### Point defects in crystals that contain vanadium: calculated density of states near the Fermi level and maximum atomic spin moment

This memo reports the density of states near the Fermi level and maximum atomic spin moment of 10 point defects in crystals that contain vanadium. All values were calculated with PBE using CP2K 2026.2. Structural relaxation was carried out in advance with PBE+D3(BJ), not with the method used for the values reported here.

| crystal | crystal structure | defect | DOS within 0.4 eV of the Fermi level (states/eV per atom) | max. spin moment of an atom (μB) |
|---|---|---|---|---|
| VReS4 | P-6m2 | 25% Sb | 0.40 | 0.626 |
| VWSeS3 | P3m1 | S-on-W antisite, cell of 24 atoms | 0.45 | 0.917 |
| NbVW2S8 | Pmm2 | S vacancy (site 4 of 4), cell of 23 atoms | 0.23 | 0.000 |
| VWS4 | P-6m2 | V-on-W antisite, cell of 24 atoms | 0.37 | 1.008 |
| NbVSe4 | P-6m2 | Nb vacancy, cell of 23 atoms | 0.51 | 1.072 |
| VWMo2Se8 | P-6m2 | Se vacancy (site 2 of 4), cell of 35 atoms | 0.20 | 0.336 |
| TaVSe4 | P-6m2 | Ta vacancy, cell of 23 atoms | 0.49 | 1.161 |
| VWSe2S2 | P3m1 | W vacancy, cell of 23 atoms | 0.52 | 0.940 |
| VWO4 | P-6m2 | As-doped, cell of 24 atoms | 0.35 | 0.653 |
| VMoS4 | P-6m2 | Nb-doped, cell of 24 atoms | 0.39 | 0.986 |

The data indicate that density of states near the Fermi level and maximum atomic spin moment tend to increase together. A higher density of states near the Fermi level is mostly accompanied by a larger maximum atomic spin moment. One exception is the S-on-W antisite in VWSeS3, compared with the V-on-W antisite in VWS4. Although the density of states near the Fermi level of the S-on-W antisite in VWSeS3 is higher (0.45 states/eV per atom against 0.37 states/eV per atom), its maximum atomic spin moment (0.917 μB) is smaller than that of the V-on-W antisite in VWS4 (1.008 μB). Another case of this kind is found in the W vacancy in VWSe2S2 and the Ta vacancy in TaVSe4. The density of states near the Fermi level of the W vacancy in VWSe2S2, 0.52 states/eV per atom, is higher than that of the Ta vacancy in TaVSe4, 0.49 states/eV per atom. Nevertheless, the maximum atomic spin moment of the W vacancy in VWSe2S2 (0.940 μB) is smaller than that of the Ta vacancy in TaVSe4 (1.161 μB). The density of states near the Fermi level ranges from 0.20 states/eV per atom for the Se vacancy in VWMo2Se8 to 0.52 states/eV per atom for the W vacancy in VWSe2S2.